Calculations with PBE in SIESTA 5.4.2 gave the formation energy, mean nearest-neighbour distance and density listed here for 16 crystals that contain nitrogen. Unlike the other columns, the mean atomic mass follows directly from each formula.

| crystal | formation energy (eV/atom) | mean nearest-neighbour distance (Å) | density (g/cm³) | mean atomic mass (u) |
|---|---|---|---|---|
| Hf2TiWN4 (P2/m) | -1.463 | 2.20 | 12.28 | 80.6 |
| Cu3IrN (Pm-3m) | 0.467 | 2.10 | 11.28 | 79.4 |
| TaNbVN3 (P3) | -1.337 | 2.03 | 9.27 | 61.1 |
| TaNb5N6 (P-6m2) | -1.351 | 2.21 | 9.38 | 60.8 |
| AlGa2SbN2 (P3m1) | -0.556 | 2.08 | 5.16 | 52.7 |
| GeSn2N4 (Pm) | 0.233 | 1.98 | 5.58 | 52.3 |
| Zr2CN (C2/c) | -1.521 | 2.32 | 6.83 | 52.1 |
| Nb3V3CN5 (Cm) | -1.129 | 2.12 | 7.19 | 42.8 |
| InAlN2 (Pna2_1) | -0.759 | 1.98 | 5.35 | 42.5 |
| YScN2 (Cm) | -1.992 | 2.31 | 5.09 | 40.5 |
| V2N (P-31m) | -1.144 | 1.99 | 6.08 | 38.6 |
| Y2Sc5N7 (C2/m) | -2.051 | 2.26 | 4.75 | 35.8 |
| ScGaN2 (P-6m2) | -1.124 | 2.07 | 4.67 | 35.7 |
| Ga2B3SbN6 (P3m1) | -0.252 | 1.73 | 5.40 | 31.5 |
| Ti2V2CN3 (Pmm2) | -1.400 | 2.08 | 5.60 | 31.5 |
| B6P5N (P31m) | -0.432 | 1.81 | 2.98 | 19.5 |

Across the table, the mean nearest-neighbour distance tends to be smaller in crystals whose formation energy is higher. Cu3IrN departs from this pattern relative to InAlN2. Its formation energy is higher, 0.467 eV/atom against -0.759 eV/atom, while its mean nearest-neighbour distance is larger, 2.10 Å against 1.98 Å. Zr2CN has the largest mean nearest-neighbour distance, 2.32 Å, while Ga2B3SbN6 has the smallest, 1.73 Å.